Notes on surface energy, minimum direct gap and electron affinity in films with (001) faces that contain selenium

Calculated surface energy, minimum direct gap and electron affinity for 9 films with (001) faces that contain selenium (PBEsol, the unnamed code).

```
crystal         crystal structure    film  surface energy (J/m²)  minimum direct gap (eV)  electron affinity (eV)
Sr5TeSe4(001)                I4/m  12.6 Å                  0.365                      2.0                     2.5
ZrSeO(001)                  P2_13  11.6 Å                  1.272                      1.6                     3.1
Na3SbSe4(001)               I-43m   7.4 Å                  0.235                      1.6                     4.4
Bi2Se3(001)                  Pnma  11.4 Å                  0.284                      1.2                     4.3
Te11Se(001)                    C2   5.9 Å                  0.292                      0.9                     4.9
Ag2SeO4(001)                 Fddd  12.5 Å                  0.349                      0.5                     5.8
Pb2TeSe(001)                 C2/m  14.5 Å                  0.385                      0.5                     3.6
TaInSe2S2(001)             P2_1/c  12.7 Å                  0.213                      0.5                     5.6
SnSe(001)               rock salt   8.9 Å                  0.301                      0.2                     3.9
```

ZrSeO(001) has the highest surface energy, at 1.272 J/m². TaInSe2S2(001) has the lowest, at 0.213 J/m². There is a general tendency here for a higher surface energy to go with a smaller electron affinity. Against the trend, Ag2SeO4(001) has an electron affinity of 5.8 eV, larger than the 4.4 eV of Na3SbSe4(001), even though its surface energy of 0.349 J/m² is higher than the 0.235 J/m² of Na3SbSe4(001).